The table below gives the work function, surface energy and density of states near the Fermi level of 12 films with (11-20) faces, calculated with LDA in VASP 6.6.1.

```
crystal	crystal structure	film	work function (eV)	surface energy (J/m²)	DOS within 0.2 eV of the Fermi level (states/eV per atom)
Hf3TiC4(11-20)	R-3m	6.4 Å	3.6	3.905	0.252
TaMoC2(11-20)	P-6m2	4.4 Å	4.5	3.537	0.652
NbN(11-20)	WC type	14.6 Å	4.3	3.389	0.353
TiVCN(11-20)	R3m	8.8 Å	4.1	3.284	0.425
NbAlN2(11-20)	R-3m	7.2 Å	3.9	3.249	0.342
HfMoCN(11-20)	P3m1	8.8 Å	4.3	3.133	0.577
HfTiTaN3(11-20)	P3m1	7.7 Å	3.9	3.053	0.511
NiCu3(11-20)	R-3m	4.9 Å	4.8	2.356	0.724
CoPdO2(11-20)	R-3m	8.4 Å	5.0	1.966	0.539
Co2NiGe2(11-20)	P3m1	5.7 Å	5.1	1.850	1.073
AuPd(11-20)	R-3m	7.0 Å	5.3	1.820	0.789
CoAg(11-20)	WC type	7.9 Å	4.6	1.335	1.057
```

Of the crystals in the table, AuPd(11-20) has the largest work function, at 5.3 eV, and Hf3TiC4(11-20) has the smallest work function, at 3.6 eV. Crystals with a larger work function tend, on the whole, to have a higher density of states near the Fermi level as well. An exception can be seen in NbN(11-20), whose work function (4.3 eV) is larger than that of HfTiTaN3(11-20) (3.9 eV), while its density of states near the Fermi level (0.353 states/eV per atom) is lower than that of HfTiTaN3(11-20) (0.511 states/eV per atom). Taking separately the 3 crystals that contain titanium, I find a mean work function of 3.9 eV, compared with 4.6 eV for the other crystals.